## Calculated values: mean nearest-neighbour distance, lattice parameter b and density of crystals of space group Pm that contain tellurium

The following table gives calculated mean nearest-neighbour distance, lattice parameter b and density for 17 crystals of space group Pm that contain tellurium. The calculations used PBE+D3(BJ) as implemented in GPAW 26.7.0.

```
crystal         mean nearest-neighbour distance (Å)   b (Å)  density (g/cm³)
Nb2W2TeSeS6                                   2.453  3.2901              6.9
Al4Te2SeS                                     2.462  3.8669              3.7
Al5Ga3Te3Se3S2                                2.464  3.8273              4.1
Ga4Te2SeS                                     2.482  3.9073              5.0
Ta3ReTe4S4                                    2.533  3.4059              8.8
ReTeSe                                        2.573  3.3074              9.8
TaW3Te3Se5                                    2.589  3.3920              9.6
Ga2Sb2TeSe4S                                  2.621  3.8339              5.9
Zr2TeSeS2                                     2.624  3.7054              5.2
Zr2TeSe2S                                     2.647  3.7271              5.5
HfTiTe2Se2                                    2.648  3.6774              7.2
HfSnTe2S2                                     2.657  3.7371              6.3
Re2WMoTe8                                     2.692  3.4081              9.6
ReWTe4                                        2.698  3.4239              9.9
In4Te2SeS                                     2.704  4.1329              5.5
HfWMo2Te8                                     2.750  3.4720              8.8
Bi3SbTe6                                      3.056  4.3380              7.5
```

In most pairs of crystals, the one whose density is higher has the smaller lattice parameter b. One departure from the trend concerns Bi3SbTe6 and Zr2TeSeS2. The density is 7.5 g/cm³ for Bi3SbTe6 and 5.2 g/cm³ for Zr2TeSeS2, while the lattice parameter b is 4.3380 Å and 3.7054 Å respectively, so the lattice parameter b of Bi3SbTe6 is larger. Another counterexample is ReWTe4, whose density is higher than that of Nb2W2TeSeS6 (9.9 g/cm³ against 6.9 g/cm³), while its lattice parameter b, at 3.4239 Å, is larger than the 3.2901 Å of Nb2W2TeSeS6.